For 8 crystals of 5 elements, the minimum direct gaps shown below come from calculations with GLLB-SC, run in GPAW. Structural relaxation was done beforehand, with PBE. Mean atomic mass comes straight from the formula rather than from the calculations.

| crystal | minimum direct gap (eV) | mean atomic mass (u) |
|---|---|---|
| KSrTiBiO6 (F-43m) | 2.092 | 48.0 |
| Mg2Cd2P2BrCl (C2) | 3.566 | 56.3 |
| NaLi2TiCuSe4 (P-42m) | 3.096 | 51.6 |
| HfZn4Si2GeN8 (P1) | 4.186 | 42.6 |
| Al2Cu2SbPCl2 (C2) | 2.765 | 50.6 |
| Sc2AlGaB2N6 (Cm) | 4.171 | 24.4 |
| Ge3PbTe2SeS (Pm) | 0.963 | 98.9 |
| MgZnSiGeO6 (R3) | 5.807 | 28.6 |

By and large, the larger the minimum direct gap, the lower the mean atomic mass. The tendency has exceptions, among them Mg2Cd2P2BrCl and KSrTiBiO6. Although the minimum direct gap of Mg2Cd2P2BrCl is larger, at 3.566 eV against 2.092 eV, its mean atomic mass is higher: 56.3 u against 48.0 u. MgZnSiGeO6 tops the list for minimum direct gap with 5.807 eV, while Ge3PbTe2SeS comes last with 0.963 eV.